Here we turn to 10 point defects in crystals that contain nitrogen. Their change in volume per atom and distance to the site's neighbours, as calculated with PET-MAD-S 1.6 in UPET 0.3.1, are listed in the table that follows.

```
crystal,crystal structure,defect,change in volume (%),mean distance to neighbours (Å)
InN,zinc blende,25% S,14.457,2.5215
ZrTa2N3,P-6m2,16.7% Cl,9.602,2.8413
TiMo7N8,P3m1,"P-doped, cell of 32 atoms",3.425,2.3659
Ti2N,I4_1/amd,"S-doped, cell of 30 atoms",3.358,2.2628
NbMoN2,P3m1,"Zr-doped, cell of 32 atoms",1.062,2.3108
Sc2GaN3,Cmc2_1,"Cd-doped, cell of 36 atoms",1.026,2.3261
Zr3NbN4,Cmmm,"C-doped, cell of 32 atoms",0.477,2.2424
TaNbCN,Pmm2,12.5% O,-0.036,2.2799
Ta2NbVN4,P3m1,16.7% W,-0.229,2.1677
Zr3TiN2,Amm2,"Hf-doped, cell of 24 atoms",-0.353,2.2357
```

The distance to the site's neighbours ranges from 2.1677 Å for Ta2NbVN4 with 16.7% W up to 2.8413 Å for ZrTa2N3 with 16.7% Cl. On the whole, crystals with a larger change in volume per atom also tend to have a larger distance to the site's neighbours, although the trend is not without exceptions. The tendency does not hold for S-doped Ti2N and Cd-doped Sc2GaN3. With a larger change in volume per atom (3.358 % against 1.026 %), S-doped Ti2N still has a smaller distance to the site's neighbours (2.2628 Å against 2.3261 Å). For the 4 crystals that contain niobium, the mean distance to the site's neighbours is 2.2502 Å, and for all the others it is 2.4255 Å.